This table covers 7 single layers. It shows band gap, electron affinity and ionisation energy. Each value is a PBEsol result from GPAW. The geometry was not relaxed here. That step used PBE beforehand.

| crystal | band gap (eV) | electron affinity (eV) | ionisation energy (eV) |
|---|---|---|---|
| ZrSeS | 0.4 | 5.43 | 5.84 |
| ZrSe2 | 0.3 | 5.24 | 5.57 |
| PtSnS4 | 1.3 | 4.93 | 6.19 |
| Sb4Te2Se3S | 0.4 | 4.82 | 5.22 |
| ZnBi2Te4 | 0.6 | 4.53 | 5.12 |
| As2Te3 | 0.5 | 4.31 | 4.84 |
| ZnSnO2 | 2.5 | 2.61 | 5.09 |

Crystals with a larger band gap mostly have a smaller electron affinity. The trend is not strict. Not every crystal fits. PtSnS4 has a larger band gap than As2Te3 (1.3 eV against 0.5 eV), but a larger electron affinity (4.93 eV against 4.31 eV). Band gap spans from 0.3 eV for ZrSe2 to 2.5 eV for ZnSnO2. So ZnSnO2 has the largest band gap and ZrSe2 the smallest band gap.